For 12 point defects in crystals that contain arsenic we computed the defect formation energy and outward shift of the neighbours at the PBE level in VASP 6.6.1. The results are given in the following table.

| crystal | crystal structure | defect | defect formation energy (eV) | mean outward shift of neighbours (Å) |
|---|---|---|---|---|
| InNi6As | P4/mmm | Ni vacancy (next to 4 As and 8 Ni), cell of 31 atoms | 0.62 | -0.036 |
| Fe2SbAsO6 | R3m | O vacancy (2-fold site), cell of 29 atoms | 3.15 | 0.498 |
| AlGaSbAs | R3m | Ga-on-Al antisite, cell of 28 atoms | 0.21 | 0.011 |
| LiMgAs | half-Heusler | Mg-on-Li antisite, cell of 48 atoms | 1.39 | -0.015 |
| AlGa3As2P2 | R3m | P vacancy (site 2 of 2), cell of 31 atoms | 3.01 | -0.075 |
| Ga6Sb2As3P | P3m1 | Ga vacancy (site 2 of 6), cell of 35 atoms | 1.43 | -0.406 |
| GaIn2As3 | P3m1 | As vacancy (next to 3 Ga and 1 In), cell of 23 atoms | 2.43 | -0.063 |
| In2AsP | R3m | P vacancy (site 2 of 2), cell of 31 atoms | 2.23 | -0.112 |
| AlGa2As3 | P3m1 | Al-on-Ga antisite (site 2 of 2), cell of 24 atoms | -0.28 | -0.008 |
| Ga2AsP | R3m | P-on-Ga antisite (next to 1 Ga and 3 P), cell of 28 atoms | 1.96 | 0.033 |
| Ga5As3P2 | I-4m2 | As vacancy (site 1 of 2), cell of 29 atoms | 3.10 | -0.119 |
| Al4AsP3 | P-43m | As-on-Al antisite, cell of 32 atoms | 2.52 | 0.137 |

The outward shift of the neighbours does not follow the defect formation energy in any obvious way here. On average, the outward shift of the neighbours is -0.090 Å for the 7 crystals that contain gallium and 0.094 Å for all others. The O vacancy in Fe2SbAsO6 and the As vacancy in Ga5As3P2 have nearly the same defect formation energy (3.15 eV and 3.10 eV), but clearly different outward shifts of the neighbours: 0.498 Å for the O vacancy in Fe2SbAsO6 and -0.119 Å for the As vacancy in Ga5As3P2.